## Table of point defects in crystals that contain tungsten with their distance to the site's neighbours, change in volume per atom and density of states near the Fermi level

For 6 point defects in crystals that contain tungsten, the table gives distance to the site's neighbours, change in volume per atom and density of states near the Fermi level. Everything in it was computed with r2SCAN in the unnamed code.

```
crystal    crystal structure                      defect  mean distance to neighbours (Å)  change in volume (%)  DOS within 0.4 eV of the Fermi level (states/eV per atom)
WSi2                  I4/mmm  Sn-doped, cell of 48 atoms                             2.75                  2.02                                                        0.3
WP2                   Cmc2_1                     4.17% C                             1.88                 -1.57                                                        0.2
WMo                CsCl type                    6.25% Pb                             2.84                  1.36                                                        0.5
WMoSi2Ge2               Amm2  Mn-doped, cell of 36 atoms                             2.62                 -0.61                                                        0.2
Ta2NbW5                 P2/m                      25% Hf                             2.82                  0.95                                                        0.6
W                        bcc  Sb-doped, cell of 32 atoms                             2.81                  0.53                                                        0.4
```

Going up in change in volume per atom, the distance to the site's neighbours mostly goes up as well: a larger change in volume per atom tends to come with a larger distance to the site's neighbours. One exception is Sn-doped WSi2 compared with Ta2NbW5 with 25% Hf: the change in volume per atom of Sn-doped WSi2 is larger (2.02 % against 0.95 %), but its distance to the site's neighbours is smaller, at 2.75 Å against 2.82 Å. The change in volume per atom ranges from -1.57 % for WP2 with 4.17% C up to 2.02 % for Sn-doped WSi2.